Computed volume per atom and density for a set of crystals that contain phosphorus

For 11 crystals that contain phosphorus, the volume per atom and density were calculated with optB88-vdW in CP2K. The values are given below. The mean atomic mass is not a calculated result. It follows from the formula.

```
crystal,volume per atom (Å³),mean atomic mass (u),density (g/cm³)
Ta2Nb2AsP3 (Cm),16.6,89.4,8.95
La4P3Te (Pm-3m),29.6,97.0,5.45
B3Sb2P (Cmc2_1),16.1,51.2,5.28
ZnCdSn2As2P2 (P1),26.7,78.4,4.88
In4SbAs2P (Amm2),30.9,95.2,5.12
TaNb2P3 (Immm),16.5,76.6,7.70
SnPTe3 (C2/m),35.0,106.5,5.05
Nb3AsP2 (Cc),16.9,69.3,6.80
Na3P (ReO3 type),41.7,25.0,0.99
Ga6SbP5 (P3m1),22.6,57.9,4.26
In2PN (R3m),21.3,68.7,5.36
```

- The largest volume per atom in the table is found for Na3P (41.7 Å³), the smallest for B3Sb2P (16.1 Å³).
- Where the density is higher, the volume per atom is mostly smaller.
- Against the tendency, the volume per atom of In4SbAs2P is larger than that of Ga6SbP5 (30.9 Å³ against 22.6 Å³), although In4SbAs2P has the higher density (5.12 g/cm³ against 4.26 g/cm³).
- The higher density of In4SbAs2P compared with Ga6SbP5, despite its larger volume per atom, follows from the mean atomic mass, which is 95.2 u for In4SbAs2P against 57.9 u for Ga6SbP5. Density being mean atomic mass divided by volume per atom, this explains it.
- Nb3AsP2 and B3Sb2P likewise depart from the tendency. The density of Nb3AsP2 is higher (6.80 g/cm³ against 5.28 g/cm³), but its volume per atom, at 16.9 Å³, is larger than the 16.1 Å³ of B3Sb2P.
- Density is the mean atomic mass divided by the volume per atom. For Nb3AsP2 the mean atomic mass is 69.3 u, against 51.2 u for B3Sb2P, which is why Nb3AsP2 is the denser of the two in spite of its larger volume per atom.
- The 3 crystals that contain niobium have a mean volume per atom of 16.7 Å³, the others one of 28.0 Å³.